We computed the band gap and effective electron mass of 6 crystals of four elements with LDA in CP2K 2026.2. The values are listed below. Before these calculations, the structures were relaxed with a different method, HSE06+D3. The mean atomic mass in the table is not a result of the calculations. It follows directly from the chemical formula. Not all of these crystals are necessarily possible to make. Calculations like these cannot settle that, and some are known only on paper.

| crystal | mean atomic mass (u) | band gap (eV) | electron mass (mₑ) |
|---|---|---|---|
| SnH9C3Cl (P2_1/m) | 14.2 | 4.93 | 0.657 |
| PbH9C3Cl (P2_1/m) | 20.6 | 4.09 | 0.767 |
| H2C4NO (P2_1/c) | 10.0 | 3.20 | 2.996 |
| H4SeCN2 (Pmc2_1) | 15.4 | 2.85 | 2.036 |
| H2C5S2N2 (P2_1/c) | 14.0 | 1.79 | 3.785 |
| H15C14SO (P-1) | 7.5 | 0.78 | 2.378 |

In most cases, a larger effective electron mass goes together with a smaller band gap. A comparison of H2C4NO with H4SeCN2 runs against this tendency: H2C4NO has a larger effective electron mass (2.996 mₑ against 2.036 mₑ), and yet its band gap, 3.20 eV, is larger than the 2.85 eV of H4SeCN2. The band gap is largest for SnH9C3Cl (4.93 eV) and smallest for H15C14SO (0.78 eV).